This report covers 18 sulfur-doped crystals. Their maximum gap near the Fermi level and distance to the site's neighbours were obtained from PBEsol calculations carried out with GPAW.

\begin{tabular}{lrrrr}
\hline
crystal & crystal structure & defect & max. gap near the Fermi level (eV) & mean distance to neighbours (Å) \\
\hline
SrClF & P4/nmm & S-doped, cell of 24 atoms & 4.18 & 3.24 \\
LiI & wurtzite & S-doped, cell of 36 atoms & 3.98 & 2.45 \\
CdIBr & – & S-doped, sheet, cell of 36 atoms & 2.61 & 2.49 \\
GaSe & – & S-doped, sheet, cell of 36 atoms & 2.10 & 2.37 \\
SiGe5N8 & Pm & S-doped, cell of 28 atoms & 1.63 & 2.23 \\
Cs3Sb2Cl9 & P321 & S-doped, cell of 28 atoms & 1.60 & 2.52 \\
GaTe & – & S-doped, sheet, cell of 36 atoms & 1.56 & 2.39 \\
BaGa4Se7 & Pc & S-doped, cell of 24 atoms & 1.53 & 2.37 \\
GeO2 & I4\_1/amd & S-doped, cell of 30 atoms & 1.37 & 2.22 \\
Al2AsP & R3m & S-doped, +1.2\% biaxial strain in the (0001) plane, cell of 28 atoms & 1.33 & 2.45 \\
CsBrF4 & Immm & S-doped, cell of 24 atoms & 1.30 & 1.79 \\
ZnSe2 & Pa-3 & S-doped, cell of 24 atoms & 0.72 & 2.48 \\
AlGa2As3 & Cmc2\_1 & S-doped, cell of 24 atoms & 0.65 & 2.47 \\
ZnCd3Se4 & P-43m & S-doped, cell of 32 atoms & 0.65 & 2.49 \\
CdTe & zinc blende & S-doped, cell of 32 atoms & 0.64 & 2.56 \\
Sr3Ge2As4 & P2\_1/c & S-doped, cell of 36 atoms & 0.59 & 2.47 \\
GeTe & R3m & S-doped, cell of 32 atoms & 0.36 & 2.88 \\
SiGe & I-4m2 & S-doped, −0.8\% biaxial strain in the (001) plane, cell of 30 atoms & 0.30 & 2.47 \\
\hline
\end{tabular}

In this table the distance to the site's neighbours and the maximum gap near the Fermi level show no clear relation to each other. The distance to the site's neighbours of S-doped LiI (2.45 Å) is very close to that of S-doped Sr3Ge2As4 (2.47 Å), while the maximum gap near the Fermi level is clearly different: 3.98 eV for S-doped LiI and 0.59 eV for S-doped Sr3Ge2As4.